Calculations with PBE in SIESTA 5.4.2 gave the minimum direct gap and volume per atom of 9 crystals of space group C2/m shown in the table. The column for mean atomic mass is computed from the formula alone.

```
crystal	minimum direct gap (eV)	mean atomic mass (u)	volume per atom (Å³)
Sr2NbInN4	1.0	55	14.6
Sc3In2N5	1.4	43	12.2
Li5NbO5	3.1	19	10.0
Y2Sc2InN5	1.3	45	13.2
Y2Sc2AlN5	1.1	36	12.4
Y2Sc2GaN5	1.3	41	12.7
ScTaPb2S6	0.7	83	23.2
HfTiO4	2.9	48	13.0
Cs2PdI2F4	0.5	78	30.3
```

In most cases, the larger the volume per atom, the higher the mean atomic mass. Y2Sc2InN5 departs from the tendency relative to HfTiO4: volume per atom 13.2 Å³ against 13.0 Å³, mean atomic mass 45 u against 48 u. Its mean atomic mass is thus lower although its volume per atom is larger. Mean volume per atom: 13.0 Å³ for the 5 crystals that contain nitrogen, 19.1 Å³ for the rest. Volume per atom ranges from 10.0 Å³ for Li5NbO5 to 30.3 Å³ for Cs2PdI2F4.